**Calculated entropy at 298 K, Grüneisen parameter, bulk modulus and volume per atom of crystals of three elements**

Calculations with PBEsol in VASP give the entropy at 298 K, Grüneisen parameter, bulk modulus and volume per atom of the 18 crystals of three elements shown in the table.

```
crystal                entropy at 298 K (J/(K·mol of atoms))  Grüneisen parameter at 300 K  bulk modulus (GPa)  volume per atom (Å³)
Pb4SeS3 (Pm-3m)                                           47                           2.6                  58                 26.48
VRuN (P4/nmm)                                             22                           2.1                 324                 10.27
Sr3CaF8 (Pm-3m)                                           26                           1.8                  76                 15.31
Ni4Si5Ge3 (P-43m)                                         26                           1.7                 143                 13.89
ZrRuSb (half-Heusler)                                     36                           1.7                 151                 20.55
Y2SbP (P4/mmm)                                            35                           1.7                  75                 25.43
Sc3HfN4 (Pm-3m)                                           16                           1.7                 238                 11.15
Al4Co3Ru (Im-3m)                                          22                           1.7                 200                 11.80
K2PtCl4 (P4/mmm)                                          40                           1.4                  14                 28.52
LiInSn (half-Heusler)                                     39                           1.3                  39                 24.85
KHgAs (P6_3/mmc)                                          48                           1.3                  29                 29.50
K4ZnP2 (R-3m)                                             41                           1.2                  18                 33.30
ZrCO4 (I4_1/amd)                                          12                           1.0                 218                  9.34
GaBAs2 (R3m)                                              25                           0.9                  92                 17.99
ReTeS (F-43m)                                             29                           0.9                  82                 21.03
Al6AsN5 (P31m)                                            14                           0.8                 167                 11.94
AlGa2N3 (P3m1)                                            14                           0.8                 193                 11.06
Al2SbAs (R3m)                                             30                           0.6                  61                 26.05
```

VRuN has the highest bulk modulus in the table, at 324 GPa, and K2PtCl4 the lowest, at 14 GPa. Volume per atom and bulk modulus tend to move in opposite directions, a larger volume per atom mostly going with a lower bulk modulus. The tendency does not hold for ZrRuSb and Sr3CaF8: the volume per atom of ZrRuSb is larger (20.55 Å³ against 15.31 Å³), while its bulk modulus is higher (151 GPa against 76 GPa). Al2SbAs and LiInSn also depart from the tendency: Al2SbAs has the larger volume per atom (26.05 Å³ against 24.85 Å³), yet its bulk modulus is higher (61 GPa against 39 GPa). The bulk modulus averages 230 GPa among the 4 crystals that contain nitrogen and 90 GPa among the rest.